The values in the table were obtained from PBE calculations in FLEUR and cover the Fermi velocity and density of states near the Fermi level of 12 crystals that contain copper. Before these calculations, the structures were relaxed with PBEsol. No calculation was needed for the mean atomic mass, which followed from the formula.

| crystal | mean Fermi velocity (×10⁵ m/s) | mean atomic mass (u) | DOS within 0.2 eV of the Fermi level (states/eV per atom) |
|---|---|---|---|
| CuIrWMo (Pmm2) | 4.124 | 133.89 | 0.661 |
| LaCdCuPt (F-43m) | 6.005 | 127.49 | 0.477 |
| Cu2Pt (I4/mmm) | 8.062 | 107.39 | 0.365 |
| CuTe (rock salt) | 9.614 | 95.57 | 0.493 |
| CoCu2Pt (P4mm) | 3.659 | 95.28 | 0.655 |
| TiCu2Au (P4/mmm) | 2.617 | 92.98 | 0.786 |
| TiCu2W (P4/mmm) | 3.342 | 89.70 | 1.032 |
| Cu2Rh (I4/mmm) | 3.251 | 76.67 | 1.020 |
| NiCu2Ag (R3m) | 5.376 | 73.41 | 0.537 |
| CoNiCuRu (I-4m2) | 2.084 | 70.56 | 1.382 |
| CoCu3 (C2/m) | 3.061 | 62.39 | 0.803 |
| Ti2CoCu (P4/mmm) | 2.738 | 54.55 | 1.149 |

The highest density of states near the Fermi level in the table was found for CoNiCuRu (1.382 states/eV per atom), the lowest density of states near the Fermi level for Cu2Pt (0.365 states/eV per atom). The Fermi velocity and the density of states near the Fermi level mostly ran in opposite directions: crystals with a higher Fermi velocity generally showed a lower density of states near the Fermi level.

Comparing TiCu2W with TiCu2Au went against the tendency: the Fermi velocity of TiCu2W was higher (3.342 ×10⁵ m/s against 2.617 ×10⁵ m/s), yet its density of states near the Fermi level was higher (1.032 states/eV per atom against 0.786 states/eV per atom). The 3 crystals that contain platinum had a mean density of states near the Fermi level of 0.499 states/eV per atom, against 0.874 states/eV per atom for the remaining crystals.